The table lists the change in volume per atom, density of states near the Fermi level and distance to the site's neighbours of 7 point defects in crystals that contain silver, calculated with r2SCAN in VASP 6.6.1.

| crystal | crystal structure | defect | change in volume (%) | DOS within 0.4 eV of the Fermi level (states/eV per atom) | mean distance to neighbours (Å) |
|---|---|---|---|---|---|
| In2Cu3Ag3 | Pmm2 | 25% Cd | -0.435 | 0.284 | 2.837 |
| Ag | fcc | 6.25% Pd | -1.017 | 0.269 | 2.878 |
| Na3In2Ag | Fd-3m | Zn-doped, cell of 24 atoms | -0.345 | 0.331 | 2.910 |
| MgZnAg6 | P4/mmm | Cd-doped, cell of 32 atoms | 0.414 | 0.269 | 2.927 |
| TiAg | P4/nmm | 6.25% In | 0.827 | 0.511 | 2.949 |
| Al3CuAg | P3m1 | Pb-doped, cell of 30 atoms | 3.241 | 0.270 | 3.075 |
| SrAg2 | Imma | Hf-doped, cell of 24 atoms | -2.966 | 0.505 | 3.440 |

Change in volume per atom ranges from -2.966 % for Hf-doped SrAg2 to 3.241 % for Pb-doped Al3CuAg. In this table, change in volume per atom and distance to the site's neighbours show no clear relation.